The table lists Poisson's ratio, volume per atom and longitudinal speed of sound for 7 crystals that contain copper. All values were calculated with vdW-DF-C09 in SIESTA 5.4.2.

```
crystal,structure,Poisson's ratio,volume per atom (Å³),longitudinal speed of sound (km/s)
TaCuO3,R-3c,0.363,11.0,6.1
LaCu,CsCl type,0.391,22.4,3.1
Zn3CuO4,Pm-3m,0.331,9.5,6.6
ZnCuO2,P4/mmm,0.341,9.4,6.6
ZnCu3O4,Pm-3m,0.364,9.3,6.3
CuO,rock salt,0.380,9.2,6.2
In4CuAg,I422,0.338,20.8,3.5
```

As a rule, the longitudinal speed of sound is lower in crystals whose volume per atom is larger. The tendency does not hold for every pair. For Zn3CuO4, the volume per atom is larger than for CuO (9.5 Å³ and 9.2 Å³), but the longitudinal speed of sound is higher (6.6 km/s and 6.2 km/s). For LaCu, the volume per atom is 22.4 Å³. No other crystal in the table reaches this value. At the other end, CuO has the smallest volume per atom, 9.2 Å³. Averaged over the 3 crystals that contain zinc, the volume per atom is 9.4 Å³. Averaged over the others, it is 15.8 Å³.